# Computed band gap and Debye temperature, crystals of space group Pmn2_1

Below are band gap and Debye temperature of 14 crystals of space group Pmn2_1. All values come from PBEsol calculations run in the unnamed code.

| crystal | band gap (eV) | elastic Debye temperature (K) |
|---|---|---|
| HfSiO4 | 2.88 | 635.18 |
| HfGeO4 | 2.07 | 560.72 |
| TiVO4 | 0.00 | 555.36 |
| YScO3 | 2.17 | 516.28 |
| HfSnO4 | 2.30 | 494.62 |
| SrCaH4 | 2.71 | 448.27 |
| FeAsI | 0.28 | 371.00 |
| SiGe7 | 0.00 | 362.98 |
| NiPtSiGe | 0.00 | 361.24 |
| Li2ZnSiS4 | 2.83 | 343.36 |
| Ge7Sn | 0.00 | 309.69 |
| CaPbH4 | 0.00 | 255.44 |
| CuBiPCl | 0.46 | 208.38 |
| CsRbPb2Cl6 | 3.14 | 140.63 |

- Replacing one element by the next one down its group moves the band gap up at some steps and down at others: HfSiO4 2.88 eV, HfGeO4 2.07 eV, HfSnO4 2.30 eV.
- Across these entries the Debye temperature and the band gap vary without a clear pattern between them.
- Averaged over the 3 crystals that contain hafnium, the band gap is 2.42 eV, against 1.05 eV for the remaining ones.